I have now computed minimum direct gaps for 11 crystals of two elements with G0W0@PBE, running VASP 6.6.1, and the results are collected in the following table. The starting point was a set of structures relaxed earlier with r2SCAN. The mean atomic mass column is taken from the formulas and not from any of the runs.

| crystal | structure | mean atomic mass (u) | minimum direct gap (eV) |
|---|---|---|---|
| BN | zinc blende | 12 | 11.1 |
| MgO | wurtzite | 20 | 5.8 |
| BeS | P4_2/mnm | 21 | 5.5 |
| BP | zinc blende | 21 | 4.3 |
| BAs | zinc blende | 43 | 4.1 |
| NaS | P-62m | 28 | 3.7 |
| ZnS | wurtzite | 49 | 3.4 |
| Cu2S | Pn-3m | 53 | 1.8 |
| RuP2 | Pnnm | 54 | 1.4 |
| Sb2O3 | P-3m1 | 58 | 1.0 |
| HfC | zinc blende | 95 | 0.6 |

Broadly, a crystal with a larger minimum direct gap has a lower mean atomic mass in these results. I note an exception in BAs compared with NaS: its minimum direct gap is larger (4.1 eV versus 3.7 eV), while its mean atomic mass is higher (43 u versus 28 u). I split the table: the mean minimum direct gap is 6.5 eV for the 3 crystals that contain boron and 2.9 eV for the remaining ones.